The table below lists the entropy at 298 K, linear thermal expansion coefficient at 300 K, Debye temperature and mean nearest-neighbour distance of 14 crystals with the Heusler structure that contain ruthenium, which I calculated with PBEsol in VASP.

| crystal | entropy at 298 K (J/(K·mol of atoms)) | linear thermal expansion at 300 K (×10⁻⁶/K) | elastic Debye temperature (K) | mean nearest-neighbour distance (Å) |
|---|---|---|---|---|
| TiAlRu2 | 26 | 7.1 | 481 | 2.609 |
| NbAlRu2 | 26 | 6.1 | 503 | 2.651 |
| TaGaRu2 | 30 | 6.4 | 429 | 2.654 |
| Ga2IrRu | 33 | 9.4 | 394 | 2.599 |
| LuZrRu2 | 35 | 7.5 | 338 | 2.820 |
| LuRu2Sn | 37 | 8.5 | 323 | 2.798 |
| AlGaRu2 | 29 | 8.8 | 484 | 2.583 |
| AlRu2Mo | 30 | 7.9 | 438 | 2.622 |
| Al2NiRu | 24 | 9.1 | 517 | 2.529 |
| LiAl2Ru | 23 | 10.4 | 503 | 2.589 |
| LiIn2Ru | 34 | 13.3 | 305 | 2.783 |
| V2RuW | 28 | 6.0 | 455 | 2.606 |
| LuTiRu2 | 33 | 8.4 | 348 | 2.740 |
| TiNbRu2 | 32 | 7.6 | 377 | 2.679 |

LuRu2Sn had the highest entropy at 298 K in the table (37 J/(K·mol of atoms)), and LiAl2Ru had the lowest entropy at 298 K (23 J/(K·mol of atoms)). The Debye temperature and the entropy at 298 K tended to move in opposite directions: where the Debye temperature was higher, the entropy at 298 K was mostly lower. This did not hold for Ga2IrRu compared with TiNbRu2. With a higher Debye temperature of 394 K against 377 K, Ga2IrRu still had a higher entropy at 298 K, 33 J/(K·mol of atoms) against 32 J/(K·mol of atoms). Taking only the 6 crystals that contain aluminium, I got a mean entropy at 298 K of 26 J/(K·mol of atoms). The others gave a mean of 33 J/(K·mol of atoms).